### Films that contain calcium: mean nearest-neighbour distance and surface energy

For 13 films that contain calcium, the mean nearest-neighbour distance and surface energy listed here come from calculations with r2SCAN, carried out in VASP.

| crystal | crystal structure | film | mean nearest-neighbour distance (Å) | surface energy (J/m²) |
|---|---|---|---|---|
| CaCuSb(11-20) | P6_3/mmc | 4.4 Å | 2.641 | 0.87 |
| Ca4Bi2O(100) | I4/mmm | 4.7 Å | 2.664 | 0.75 |
| CaI2(001) | Pnnm | 13.7 Å | 3.063 | 0.29 |
| Ca2AuBi(110) | Heusler | 7.9 Å | 3.167 | 0.57 |
| Ca2N(11-20) | R-3m | 7.1 Å | 2.239 | 0.88 |
| Ca2ZnN2(100) | I4/mmm | 5.3 Å | 2.011 | 1.55 |
| CaIn2(11-20) | P6_3/mmc | 9.7 Å | 3.059 | 0.88 |
| CaSe(001) | rock salt | 5.9 Å | 2.924 | 0.43 |
| CaZn2P2(10-11) | P-3m1 | 6.1 Å | 2.426 | 1.04 |
| CaSiGe(11-20) | R3m | 11.7 Å | 2.606 | 1.02 |
| Ca2Si(111) | antifluorite | 8.3 Å | 3.096 | 0.55 |
| Ca2AuN(110) | Cmcm | 6.8 Å | 2.412 | 1.11 |
| CaN2(100) | I4/mmm | 3.5 Å | 1.623 | 0.70 |

Broadly speaking, a larger mean nearest-neighbour distance goes hand in hand with a lower surface energy in this table. CaSiGe(11-20) and CaN2(100) go against the tendency: CaSiGe(11-20) has the larger mean nearest-neighbour distance of the two (2.606 Å against 1.623 Å), while its surface energy is higher (1.02 J/m² against 0.70 J/m²).

A near tie in mean nearest-neighbour distance (3.063 Å for CaI2(001), 3.059 Å for CaIn2(11-20)) does not carry over to the surface energy, which is 0.29 J/m² for CaI2(001) and 0.88 J/m² for CaIn2(11-20). Taken as a group, the 4 crystals that contain nitrogen reach an average surface energy of 1.06 J/m², whereas the rest average 0.71 J/m². CaI2(001) has the lowest surface energy in the table (0.29 J/m²), and Ca2ZnN2(100) the highest (1.55 J/m²).